**Computed longitudinal speed of sound and minimum optical phonon frequency for crystals that contain palladium**

The table that follows reports the longitudinal speed of sound and minimum optical phonon frequency of 11 crystals that contain palladium, each calculated with MACE-MPA-0 in MACE 0.3.16.

```
crystal,structure,longitudinal speed of sound (km/s),min. optical phonon at Γ (cm⁻¹)
Ni3PdSi4,Pm,6.26,117
Ti2MnAl2FePd2,P-4m2,5.51,92
Co5Pd3,P-6m2,5.18,40
NiPd3Pt4Si8,Pm,5.14,48
FeNi2Pd,I4/mmm,5.58,160
MnPd2Pt2Ru3,Pmmm,5.29,89
YZnAlPd,F-43m,3.97,77
Co3PdPt2,P3m1,4.88,42
Ni7Pd,P2/m,5.94,89
PdMoSi,half-Heusler,5.59,218
Co7Pd6Pt,P4/mmm,5.28,40
```

The 3 crystals that contain cobalt have a mean minimum optical phonon frequency of 41 cm⁻¹, while the others average 111 cm⁻¹. Crystals with a higher minimum optical phonon frequency tend to have a higher longitudinal speed of sound as well.

An exception is YZnAlPd: its minimum optical phonon frequency is higher than that of Co7Pd6Pt (77 cm⁻¹ against 40 cm⁻¹), yet its longitudinal speed of sound is lower (3.97 km/s against 5.28 km/s). The same kind of exception also appears for FeNi2Pd and Ni7Pd, where the higher minimum optical phonon frequency belongs to FeNi2Pd (160 cm⁻¹ against 89 cm⁻¹) and yet the longitudinal speed of sound of FeNi2Pd is lower, at 5.58 km/s compared with 5.94 km/s for Ni7Pd.